# Crystals that contain silicon: elastic constant C44, elastic constant C12, density and minimum optical phonon frequency

Using UPET with PET-OMat-S, the elastic constant C44, elastic constant C12, density and minimum optical phonon frequency of 16 crystals that contain silicon were calculated, and they are listed in the following table.

\begin{tabular}{lrrrr}
\hline
crystal & C44 (GPa) & C12 (GPa) & density (g/cm³) & min. optical phonon at Γ (cm⁻¹) \\
\hline
Si4GeC5 (I-4m2) & 216.1 & 18.6 & 3.8 & 179.2 \\
SiSn (P6\_3mc) & 30.5 & 32.0 & 4.4 & 35.9 \\
Si4Ge5Sn (R3m) & 38.5 & 33.2 & 4.2 & 40.2 \\
Si2Ge3C (P3m1) & 49.6 & 46.2 & 4.3 & 68.4 \\
Mn3Si (Cu3Au type) & 131.0 & 89.5 & 6.9 & 239.5 \\
CoPtSi2Ge2 (R-3m) & 33.9 & 100.2 & 8.1 & 67.8 \\
Ni2HgSi (P4/mmm) & 35.1 & 124.4 & 10.6 & 56.5 \\
NiRuSi2 (P4/mmm) & 71.7 & 141.9 & 7.5 & 108.3 \\
Ti3Mo3SiGe2 (P-62m) & 76.2 & 142.7 & 7.2 & 115.0 \\
Ni3Cu3Si2 (R-3m) & 29.4 & 144.7 & 7.8 & 50.6 \\
TiVSi (P4/nmm) & 43.6 & 148.9 & 4.9 & 116.9 \\
NiPdSi2 (P4mm) & 86.0 & 156.4 & 7.1 & 143.0 \\
CoPt2Mo3Si3 (P3m1) & 38.6 & 164.4 & 9.4 & 48.2 \\
W2SiC (R-3m) & 11.7 & 169.8 & 13.0 & 89.5 \\
TaNbSi2 (P4/mmm) & 14.9 & 171.9 & 8.0 & -76.1 \\
NbSiCN (R3m) & 39.6 & 349.3 & 6.3 & 151.9 \\
\hline
\end{tabular}

The elastic constant C44 and the minimum optical phonon frequency tend to rise together: a higher elastic constant C44 usually goes with a higher minimum optical phonon frequency. An exception is Si4Ge5Sn, whose elastic constant C44 of 38.5 GPa is higher than that of W2SiC (11.7 GPa), while its minimum optical phonon frequency, 40.2 cm⁻¹, is lower than that of W2SiC, 89.5 cm⁻¹. Si4GeC5 has the highest elastic constant C44 in the table, 216.1 GPa, and W2SiC has the lowest, 11.7 GPa.

A negative entry in this phonon table represents an imaginary frequency. Where one appears, the structure cannot be stable in the given form.